**Computed net spin moments per atom for a set of crystals of space group Pm-3m**

For 7 crystals of space group Pm-3m, the net spin moments per atom were calculated with AM05, using SIESTA. The results are given in the table below. The crystal structures had been relaxed with PBE before these calculations were run. Unlike the other columns, the mean atomic mass comes from the formula alone, not from the calculations.

```
crystal	net moment per atom (μB)	mean atomic mass (u)
HgRu3B	0.112	103
LiNi3C	0.000	39
Mn3AlC	0.789	41
V8CoNi3	0.009	54
CoNi3Cu8	0.106	62
CoNi3W8	0.177	142
HgRu3C	0.000	103
```

Knowing the mean atomic mass of a crystal in this table says little about its net spin moment per atom.